Table of distance to the site's neighbours and substitution energy for point defects in crystals that contain arsenic

Each of the 8 point defects in crystals that contain arsenic in the table was calculated with PBE+D3(BJ) in CP2K, and the columns give the distance to the site's neighbours and substitution energy that came out.

```json
[
  {"crystal": "RbSr3AsSe2", "crystal structure": "P4/mmm", "defect": "Te-doped, cell of 28 atoms", "mean distance to neighbours (Å)": 3.336, "substitution energy (eV)": -1.6},
  {"crystal": "Ga3Sb2As", "crystal structure": "Imm2", "defect": "In-doped, cell of 30 atoms", "mean distance to neighbours (Å)": 2.737, "substitution energy (eV)": 0.2},
  {"crystal": "Ga3SbAs2", "crystal structure": "I-4m2", "defect": "Zn-doped, cell of 30 atoms", "mean distance to neighbours (Å)": 2.470, "substitution energy (eV)": 0.5},
  {"crystal": "Al4AsP3", "crystal structure": "R3m", "defect": "Sb-doped, cell of 32 atoms", "mean distance to neighbours (Å)": 2.557, "substitution energy (eV)": 1.2},
  {"crystal": "Al2SbAs", "crystal structure": "P-4m2", "defect": "Ge-doped, cell of 32 atoms", "mean distance to neighbours (Å)": 2.641, "substitution energy (eV)": 1.3},
  {"crystal": "Ca2AsCl", "crystal structure": "P3m1", "defect": "S-doped, cell of 36 atoms", "mean distance to neighbours (Å)": 2.756, "substitution energy (eV)": 1.5},
  {"crystal": "GaAlAs2", "crystal structure": "P-4m2", "defect": "Si-doped, +2% biaxial strain in the (001) plane, cell of 32 atoms", "mean distance to neighbours (Å)": 2.440, "substitution energy (eV)": 1.8},
  {"crystal": "Ga3In3As4P2", "crystal structure": "C222", "defect": "C-doped, cell of 24 atoms", "mean distance to neighbours (Å)": 2.140, "substitution energy (eV)": 3.0}
]
```

Most crystals with a higher substitution energy show a smaller distance to the site's neighbours, but this holds as a tendency rather than a rule. An example that breaks the trend is S-doped Ca2AsCl, which has a higher substitution energy than Zn-doped Ga3SbAs2 (1.5 eV and 0.5 eV) but a distance to the site's neighbours that is larger (2.756 Å and 2.470 Å). Sorted from the highest substitution energy to the lowest substitution energy, the list starts with C-doped Ga3In3As4P2 at 3.0 eV and ends with Te-doped RbSr3AsSe2 at -1.6 eV. These are neutral defects. Their energies are taken relative to the pure elements, with which atoms are exchanged.